## Films that contain germanium: density of states near the Fermi level and work function

Listed below are 11 films that contain germanium with their density of states near the Fermi level and work function, as obtained from optB86b-vdW calculations in VASP 6.6.1. Relaxed structures from r2SCAN served as input for the calculations reported here.

```
crystal,crystal structure,film,DOS within 0.2 eV of the Fermi level (states/eV per atom),work function (eV)
NaAlGe(100),P4/nmm,12.4 Å,0.095,3.410
PtGe(001),Pnma,15.2 Å,0.360,4.770
PdPtSiGe(100),Pmn2_1,7.2 Å,0.398,4.832
NiPdGe2(100),Pmn2_1,7.0 Å,0.450,4.676
NiGe(001),Pnma,11.5 Å,0.463,4.619
WSiGe(100),I4mm,4.9 Å,0.477,4.944
NbWGe4(110),C2/m,12.4 Å,0.492,4.932
PtIrSiGe(010),Pmn2_1,11.0 Å,0.556,4.943
CoPtSiGe(100),Pmn2_1,8.7 Å,0.580,4.928
CoIrSiGe(001),P2_1,14.1 Å,0.649,4.893
ZrFe6Ge4(0001),R-3m,19.7 Å,1.065,5.101
```

Among the listed crystals, the density of states near the Fermi level of ZrFe6Ge4(0001) is highest and that of NaAlGe(100) is lowest, with 1.065 states/eV per atom and 0.095 states/eV per atom respectively. In general, a larger work function goes with a higher density of states near the Fermi level in this table, although the relation does not hold for every pair. Against this tendency, the density of states near the Fermi level of WSiGe(100) (0.477 states/eV per atom) is lower than that of CoIrSiGe(001) (0.649 states/eV per atom), even though the work function of WSiGe(100) (4.944 eV) is larger than that of CoIrSiGe(001) (4.893 eV).